Calculated gap between filled and empty levels and maximum shift of a host atom of oxygen interstitials

We report the calculated gap between filled and empty levels and maximum shift of a host atom of 10 oxygen interstitials. All values come from PBEsol runs in the unnamed plane-wave code.

| crystal | crystal structure | defect | gap between filled and empty levels (eV) | max. shift of a host atom (Å) |
|---|---|---|---|---|
| Pb3Te2S | I4/mmm | O interstitial, cell of 31 atoms | 0.0 | 0.54 |
| ThHfSi2O8 | I-4m2 | O interstitial, cell of 37 atoms | 4.1 | 0.69 |
| SrTiO3 | I4/mcm | O interstitial, cell of 41 atoms | 2.0 | 0.70 |
| ScInN2 | P4/mmm | O interstitial, cell of 33 atoms | 0.6 | 0.52 |
| MgZnO2 | P3m1 | O interstitial, cell of 37 atoms | 1.5 | 0.80 |
| MgNiO3 | R-3 | O interstitial, cell of 41 atoms | 1.0 | 0.75 |
| LiLa2FeO6 | R-3 | O interstitial, cell of 41 atoms | 0.5 | 0.52 |
| ScAlIn3N5 | R3m | O interstitial, cell of 31 atoms | 0.6 | 0.60 |
| LiAlO2 | P4_12_12 | O interstitial, cell of 33 atoms | 3.9 | 0.88 |
| CsKAg4IBrCl4 | Pm | O interstitial, cell of 25 atoms | 1.4 | 0.75 |

Crystals with a larger gap between filled and empty levels tend to have a larger maximum shift of a host atom as well. Compared with the O interstitial in MgZnO2, the O interstitial in ThHfSi2O8 has a larger gap between filled and empty levels, 4.1 eV against 1.5 eV, and nevertheless a smaller maximum shift of a host atom, 0.69 Å against 0.80 Å. The gap between filled and empty levels spans from 0.0 eV for the O interstitial in Pb3Te2S to 4.1 eV for the O interstitial in ThHfSi2O8. For the 6 crystals that contain oxygen, the gap between filled and empty levels averages 2.2 eV, compared with 0.6 eV for the rest.